### Calculated elastic constant C13, maximum zone-centre phonon frequency without LO shift, density and bulk modulus for crystals that contain hafnium

Below you'll find elastic constant C13, maximum zone-centre phonon frequency without LO shift, density and bulk modulus of 7 crystals that contain hafnium, as calculated with PET-OMat-S in UPET.

```
crystal	C13 (GPa)	max. phonon at Γ, no LO shift (cm⁻¹)	density (g/cm³)	bulk modulus (GPa)
Hf2AgSb3 (P-4m2)	61	165	9.992	86.51
HfTiGe2 (P4/mmm)	41	249	8.150	111.87
Hf3NbFe8 (P3m1)	71	326	10.847	111.51
ZrHfNbN3 (P-3m1)	200	525	9.650	256.92
ZrHf4NbN6 (P3m1)	186	533	11.682	253.27
HfTa2C3 (P-3m1)	176	631	13.740	281.09
HfVWC2 (R3m)	152	656	11.987	232.65
```

The highest maximum zone-centre phonon frequency without LO shift in the table belongs to HfVWC2 at 656 cm⁻¹, and the lowest to Hf2AgSb3 at 165 cm⁻¹. In general, a higher maximum zone-centre phonon frequency without LO shift comes with a higher density in this table. HfTiGe2 goes against this: its maximum zone-centre phonon frequency without LO shift is higher than that of Hf2AgSb3 (249 cm⁻¹ against 165 cm⁻¹), yet its density is lower, 8.150 g/cm³ against 9.992 g/cm³.